# Calculated distance to the site's neighbours and maximum atomic spin moment for point defects in crystals that contain lithium

Listed here are 13 point defects in crystals that contain lithium with their distance to the site's neighbours and maximum atomic spin moment. These are calculated values, obtained with r2SCAN in VASP, not measurements.

```json
[
  {"crystal": "LiMnF3", "crystal structure": "R-3", "defect": "Pb-doped, cell of 40 atoms", "mean distance to neighbours (Å)": 2.554, "max. spin moment of an atom (μB)": 4.60},
  {"crystal": "LiRhF6", "crystal structure": "R-3", "defect": "Fe-doped, cell of 32 atoms", "mean distance to neighbours (Å)": 1.763, "max. spin moment of an atom (μB)": 2.48},
  {"crystal": "Li2HfVO4", "crystal structure": "P4/mmm", "defect": "25% Ag", "mean distance to neighbours (Å)": 2.297, "max. spin moment of an atom (μB)": 2.23},
  {"crystal": "LiIO3", "crystal structure": "P6_3", "defect": "Co-doped, cell of 30 atoms", "mean distance to neighbours (Å)": 2.128, "max. spin moment of an atom (μB)": 1.96},
  {"crystal": "LiV2O5", "crystal structure": "Pnma", "defect": "W-doped, cell of 32 atoms", "mean distance to neighbours (Å)": 1.808, "max. spin moment of an atom (μB)": 1.64},
  {"crystal": "LiNbO3", "crystal structure": "R3c", "defect": "Ga-doped, cell of 40 atoms", "mean distance to neighbours (Å)": 1.978, "max. spin moment of an atom (μB)": 0.51},
  {"crystal": "LiAuF6", "crystal structure": "R-3", "defect": "Ni-doped, cell of 32 atoms", "mean distance to neighbours (Å)": 1.770, "max. spin moment of an atom (μB)": 0.38},
  {"crystal": "Li5NCl2", "crystal structure": "R-3m", "defect": "C-doped, cell of 32 atoms", "mean distance to neighbours (Å)": 2.133, "max. spin moment of an atom (μB)": 0.33},
  {"crystal": "Li3NbO4", "crystal structure": "I-43m", "defect": "P-doped, cell of 32 atoms", "mean distance to neighbours (Å)": 2.434, "max. spin moment of an atom (μB)": 0.32},
  {"crystal": "Li3PO4", "crystal structure": "Pmn2_1", "defect": "F-doped, cell of 32 atoms", "mean distance to neighbours (Å)": 1.780, "max. spin moment of an atom (μB)": 0.29},
  {"crystal": "LiO", "crystal structure": "P6_3/mmc", "defect": "Mg-doped, cell of 32 atoms", "mean distance to neighbours (Å)": 2.000, "max. spin moment of an atom (μB)": 0.14},
  {"crystal": "LiTaO3", "crystal structure": "R3c", "defect": "Pb-doped, cell of 40 atoms", "mean distance to neighbours (Å)": 2.513, "max. spin moment of an atom (μB)": 0.13},
  {"crystal": "NaLiGeTeO6", "crystal structure": "R3", "defect": "In-doped, cell of 40 atoms", "mean distance to neighbours (Å)": 2.139, "max. spin moment of an atom (μB)": 0.12}
]
```

For these crystals the maximum atomic spin moment and the distance to the site's neighbours appear unrelated, at least in any way that is clear from the table. Among these crystals the distance to the site's neighbours is largest for Pb-doped LiMnF3 and smallest for Fe-doped LiRhF6, with values of 2.554 Å and 1.763 Å.